## Crystals that contain phosphorus: band gaps

For 10 crystals that contain phosphorus, the band gaps were calculated with SCAN in VASP 6.6.1, and the results are collected in the table. Structural relaxation was done beforehand with r2SCAN, a different method from that of the calculations themselves. Mean atomic masses are given for reference. They follow from the chemical formulas and are not results of the calculations.

```
crystal        structure  band gap (eV)  mean atomic mass (u)
AlIn3P2N2           Cmm2           0.00                    58
WMoSb2P2              Cm           0.00                    98
AlIn2AsP2             Cm           1.27                    66
Al3Ga2In3P8           Cm           1.69                    51
B3P2N               Imm2           0.95                    18
Ti3Ag2P6TeO24         R3           2.33                    29
BiPSe4              Cmcm           0.64                    93
Al8Bi3Sb3P2         P3m1           0.00                    79
NbWPC               Pmma           0.00                    80
Al3GaAsP3           Pmm2           1.71                    40
```

As a rule, a larger band gap goes with a lower mean atomic mass, though the pattern is not strict. BiPSe4 and AlIn3P2N2 go against this tendency. The band gap of BiPSe4 is larger (0.64 eV against 0.00 eV), while its mean atomic mass is higher: 93 u against 58 u. Whether every one of these crystals can actually be made is not something these calculations reveal. Some are known only on paper.